We calculated the density of states near the Fermi level and degree of spin polarisation near the Fermi level of 8 crystals that contain cobalt with PW91. The calculations were run in FLEUR MaX-R8.1, and the results are collected in the table below. All structures were first relaxed with PBE. Only then were the listed properties calculated, with a different method.

<table>
<tr><th>crystal</th><th>structure</th><th>DOS within 0.2 eV of the Fermi level (states/eV per atom)</th><th>degree of spin polarisation (%)</th></tr>
<tr><td>Al2CoCu</td><td>P4/mmm</td><td>0.39</td><td>1.36</td></tr>
<tr><td>Co2NiRu3</td><td>P-3m1</td><td>1.36</td><td>8.05</td></tr>
<tr><td>Co2Rh</td><td>CdI2 type</td><td>1.26</td><td>42.81</td></tr>
<tr><td>Al3FeCo4</td><td>P4/mmm</td><td>0.39</td><td>52.45</td></tr>
<tr><td>AlCo2Cu</td><td>P3m1</td><td>0.85</td><td>57.37</td></tr>
<tr><td>FeCoPt2</td><td>Cmmm</td><td>0.93</td><td>57.92</td></tr>
<tr><td>Fe4CoNi2Pd</td><td>P4/mmm</td><td>1.16</td><td>76.88</td></tr>
<tr><td>Mn3Co2Ni</td><td>P-3m1</td><td>0.72</td><td>82.66</td></tr>
</table>

For these crystals the density of states near the Fermi level and the degree of spin polarisation near the Fermi level appear unrelated, at least in any way that is clear from the table. The degree of spin polarisation near the Fermi level ranges from 1.36 % for Al2CoCu to 82.66 % for Mn3Co2Ni.